The values in this table are calculated ionisation energy, minimum direct gap, effective electron mass and effective hole mass for 6 single layers that contain oxygen, obtained with LDA as implemented in CP2K.

| crystal | ionisation energy (eV) | minimum direct gap (eV) | electron mass (mₑ) | hole mass (mₑ) |
|---|---|---|---|---|
| BiClO | 7.709 | 3.27 | 0.268 | 0.7 |
| SnO2 | 8.984 | 3.25 | 0.329 | 3.4 |
| PbO | 5.095 | 2.76 | 0.371 | 1.3 |
| MoO3 | 8.711 | 2.12 | 0.451 | 1.1 |
| MgSnO2 | 5.492 | 2.26 | 0.724 | 1.5 |
| TiGeO3 | 5.774 | 1.94 | 2.401 | 1.1 |

Across the table, the minimum direct gap tends to be smaller in crystals whose effective electron mass is larger. The tendency does not hold for MgSnO2 and MoO3. Although the effective electron mass of MgSnO2, 0.724 mₑ, is larger than that of MoO3, 0.451 mₑ, its minimum direct gap of 2.26 eV is larger than the 2.12 eV of MoO3. The largest minimum direct gap in the table belongs to BiClO, at 3.27 eV, and the smallest to TiGeO3, at 1.94 eV.